Listed here are 6 crystals of space group Pca2_1 together with their lattice parameter c and lattice parameter b, each calculated with LDA in CP2K.

| crystal | c (Å) | b (Å) |
|---|---|---|
| ScAlN2 | 4.5469 | 6.993 |
| InAlN2 | 5.2541 | 6.686 |
| ZrSe2 | 6.3369 | 6.294 |
| ZrS2 | 6.0297 | 5.960 |
| AlBN2 | 4.3985 | 5.845 |
| ZrO2 | 5.0284 | 5.015 |

Within this set, the lattice parameter b shows no evident dependence on the lattice parameter c. For ZrO2 5.015 Å, ZrS2 5.960 Å, ZrSe2 6.294 Å, which differ only by one element taken down its group, the lattice parameter b rises from each member to the next.